Calculated change in volume per atom and gap between filled and empty levels of point defects in crystals that contain oxygen

Using the unnamed code at the HSE06 level, we have calculated the change in volume per atom and gap between filled and empty levels of 14 point defects in crystals that contain oxygen. The results are collected in the table below.

```
crystal,crystal structure,defect,change in volume (%),gap between filled and empty levels (eV)
MgAl2O4,Cmcm,2.5% S,2.786,6.21
LaAlO3,R-3c,"Sc-doped, cell of 40 atoms",-0.680,5.61
Ba3Nb2O8,R-3m,12.5% S,11.273,5.05
TiZnO3,R-3,"Hg-doped, cell of 40 atoms",2.311,4.48
YTaO4,P2/c,12.5% Se,17.716,4.21
ZrO2,P2_1/c,6.25% Ru,-0.453,2.33
Ca2PtO4,Pbam,"N-doped, cell of 28 atoms",0.328,2.20
LiNbO3,R-3,"P-doped, cell of 40 atoms",7.260,1.95
InGaZnO4,R3m,"Au-doped, cell of 28 atoms",2.342,1.53
Y2O3,P-3m1,5.56% As,7.337,1.26
BaBiO3,C2/m,12.5% As,-2.539,0.97
GaAgO2,Pna2_1,"P-doped, cell of 32 atoms",2.569,0.95
KNbO3,P4mm,"F-doped, cell of 40 atoms",-0.868,0.00
InO,I4/mmm,25% Pb,9.712,0.00
```

Comparison of the gap between filled and empty levels with the change in volume per atom reveals no consistent trend across these crystals.